**Table of crystals of three elements with mean nearest-neighbour distance and density**

We calculated the mean nearest-neighbour distance and density of 9 crystals of three elements. The method was MACE-MPA-0. The calculations ran in MACE 0.3.16. Note the difference between the columns. The mean atomic mass follows from the formula, not from the calculations.

```
crystal,structure,mean nearest-neighbour distance (Å),density (g/cm³),mean atomic mass (u)
Be3CdO4,Amm2,1.6708,4.30,25
Mn3RuO8,Pm,1.9431,4.84,33
MgCu6O7,C2/m,2.0416,6.42,37
CoCuS2,P-6m2,2.1768,4.88,47
Hf3NbN4,R-3m,2.2399,12.34,86
LuYO3,cubic perovskite,2.2706,7.02,62
NiCu2Sn,Heusler,2.6246,9.08,76
Y2GeS4,I-4m2,2.7189,3.76,54
Ge2TeSe,P4/mmm,2.9175,5.87,88
```

Crystals with a larger mean nearest-neighbour distance mostly have a higher mean atomic mass as well. The tendency does not hold for Y2GeS4 and Hf3NbN4. The mean nearest-neighbour distance of Y2GeS4 is 2.7189 Å, that of Hf3NbN4 is 2.2399 Å. The mean atomic mass of Y2GeS4 is 54 u, that of Hf3NbN4 is 86 u, so it is lower for Y2GeS4. The largest mean nearest-neighbour distance in the table belongs to Ge2TeSe, at 2.9175 Å. The smallest belongs to Be3CdO4, at 1.6708 Å.